This table gives calculated values of the transverse speed of sound, shear modulus and longitudinal speed of sound for 16 crystals of space group P-6m2. The calculations were carried out with MACE-MPA-0 in MACE.

```
crystal,transverse speed of sound (km/s),shear modulus (GPa),longitudinal speed of sound (km/s)
VPt4Ge,1.4,31.1,3.890
CdAu2Ru2Ge,1.6,32.5,3.888
LuGaGe,1.9,32.2,3.632
InNi2Ag,1.9,31.0,4.015
Na2CdSnO4,2.2,22.4,4.523
In2Ni3Sn,2.4,48.7,4.392
LaGaGe,2.5,43.0,4.335
ZnIn2GeO6,2.5,40.0,5.208
AlInP2,2.6,25.3,5.254
HfCo6Si2Ge4,3.3,93.1,5.942
YSc2AlO6,3.5,47.5,7.223
RuMo3N4,3.9,139.2,7.588
Zr5Hf3N8,3.9,147.1,6.801
TaNb4N5,4.3,175.1,8.217
WMo2N3,4.3,216.0,7.903
Sc5Al3N8,4.6,74.5,8.701
```

Among the crystals in the table, Sc5Al3N8 has the highest transverse speed of sound, at 4.6 km/s, and VPt4Ge the lowest, at 1.4 km/s. As a rule, though not without exceptions, the crystals whose transverse speed of sound is higher are also those whose longitudinal speed of sound is higher.

Not every pair follows this rule. With 1.9 km/s against 1.4 km/s, LuGaGe has a higher transverse speed of sound than VPt4Ge, but its longitudinal speed of sound is lower: 3.632 km/s compared with 3.890 km/s. Grouping the table shows a difference in transverse speed of sound: a mean of 4.2 km/s for the 5 crystals that contain nitrogen, and 2.3 km/s for the rest. These calculations say nothing about whether every crystal listed can actually be made, and some exist only on paper.